# Table of density, volume per atom and band gap for crystals that contain zinc

We use CP2K to calculate, with PBE+D3(BJ), the density, volume per atom and band gap of 17 crystals that contain zinc. The table collects the results. Unlike the other columns, the mean atomic mass is not a calculated result but follows from the formula.

\begin{tabular}{lrrrrr}
\hline
crystal & structure & mean atomic mass (u) & density (g/cm³) & volume per atom (Å³) & band gap (eV) \\
\hline
ZnTe & P6\_3mc & 96.5 & 5.600 & 28.61 & 1.3 \\
MgZn3Te4 & Amm2 & 91.4 & 5.136 & 29.54 & 1.3 \\
Zn4Te3Se & P-43m & 90.4 & 5.548 & 27.06 & 1.1 \\
Zn3CdTe2Se2 & Cmm2 & 90.2 & 5.522 & 27.13 & 0.8 \\
ZnSnAs2 & I-42d & 83.5 & 5.423 & 25.57 & 0.0 \\
Zn5AlAgSn & R3m & 72.6 & 6.945 & 17.35 & 0.0 \\
Zn3CdTeSeS2 & Pmm2 & 72.4 & 5.023 & 23.94 & 0.9 \\
Zn6Cd2Te2SeS5 & Cmm2 & 69.5 & 4.908 & 23.50 & 0.9 \\
Zn6As3P & R-3m & 64.8 & 5.494 & 19.59 & 0.0 \\
ZnCdNCl & P3m1 & 56.8 & 4.725 & 19.97 & 0.0 \\
NaZnAs & P4/nmm & 54.4 & 4.624 & 19.55 & 0.6 \\
ZnIn2O4 & spinel & 51.3 & 6.495 & 13.11 & 1.2 \\
Cs2ZnSeSO6 & R3m & 48.9 & 4.596 & 17.68 & 3.4 \\
ZnS & rock salt & 48.7 & 5.055 & 16.01 & 0.0 \\
Zn6SeSO4 & P-3m1 & 47.3 & 6.371 & 12.32 & 0.0 \\
ZnO & P6\_422 & 40.7 & 6.226 & 10.85 & 0.3 \\
MgZn4O5 & R3m & 36.6 & 4.999 & 12.15 & 0.9 \\
\hline
\end{tabular}

We see no clear link between the density and the mean atomic mass here. The density hardly separates Zn3CdTe2Se2 (5.522 g/cm³) from Zn6As3P (5.494 g/cm³), but the mean atomic mass does, with 90.2 u against 64.8 u. We find the highest density for Zn5AlAgSn, at 6.945 g/cm³, and the lowest density for Cs2ZnSeSO6, at 4.596 g/cm³.